Crystals of space group R-3m that contain sulfur: calculated elastic constant C11 and minimum optical phonon frequency

We calculated the elastic constant C11 and minimum optical phonon frequency of 10 crystals of space group R-3m that contain sulfur with LDA, using SIESTA 5.4.2, and the results are collected in the table.

| crystal | C11 (GPa) | min. optical phonon at Γ (cm⁻¹) |
|---|---|---|
| Ga2TeS | 102.49 | 89.6 |
| HgSnS2 | 102.31 | 81.4 |
| GaS | 114.30 | 72.9 |
| Ti3Pb2S2 | 142.89 | 59.1 |
| Bi2S3 | 107.70 | 49.9 |
| Bi2Te2S | 87.88 | 43.0 |
| NbInS4 | 165.42 | -29.2 |
| In2S3 | 125.40 | -67.9 |
| Ge2SeS | 139.62 | -69.5 |
| Ga3Pb2S2 | 55.73 | -79.2 |

Of all the crystals listed, Ga2TeS has the highest minimum optical phonon frequency (89.6 cm⁻¹) and Ga3Pb2S2 the lowest (-79.2 cm⁻¹). If we set the elastic constant C11 against the minimum optical phonon frequency, no clear pattern emerges for these crystals.

In this table, a negative phonon frequency should be read as an imaginary frequency, and an imaginary frequency tells us that the structure is not stable in this form.